For this exercise, the maximum zone-centre phonon frequency without LO shift and minimum optical phonon frequency of 8 crystals of space group I4/m were calculated with PBEsol, using the unnamed plane-wave code, and collected in the table below. Unlike the other columns, the mean atomic mass was not calculated but taken from the chemical formula.

| crystal | max. phonon at Γ, no LO shift (cm⁻¹) | min. optical phonon at Γ (cm⁻¹) | mean atomic mass (u) |
|---|---|---|---|
| YSc4N5 | 567.39 | 204 | 33.88 |
| Pt4Mo | 177.00 | 119 | 175.25 |
| Ba4SrO5 | 301.43 | 53 | 71.69 |
| Sr2ZrNbO6 | 768.43 | −52 | 45.54 |
| Sr2CaMoO6 | 794.04 | −86 | 40.73 |
| Ba4CaO5 | 326.18 | −140 | 66.94 |
| Ba4CdO5 | 337.17 | −153 | 74.17 |
| Ba4MgO5 | 367.00 | −224 | 65.36 |

Crystals with a higher maximum zone-centre phonon frequency without LO shift mostly had a lower mean atomic mass, though the tendency was not strict. Comparing Sr2ZrNbO6 with YSc4N5 gave a counterexample. The maximum zone-centre phonon frequency without LO shift of Sr2ZrNbO6, 768.43 cm⁻¹, was higher than that of YSc4N5, 567.39 cm⁻¹, whereas its mean atomic mass, 45.54 u, was higher than the 33.88 u found for YSc4N5. Along the series Ba4MgO5 367.00 cm⁻¹, Ba4CaO5 326.18 cm⁻¹, Ba4SrO5 301.43 cm⁻¹, where one element moved down its group, the maximum zone-centre phonon frequency without LO shift dropped steadily. In the table of phonon frequencies, a negative value stood for an imaginary frequency, which meant that the structure was not stable in this form.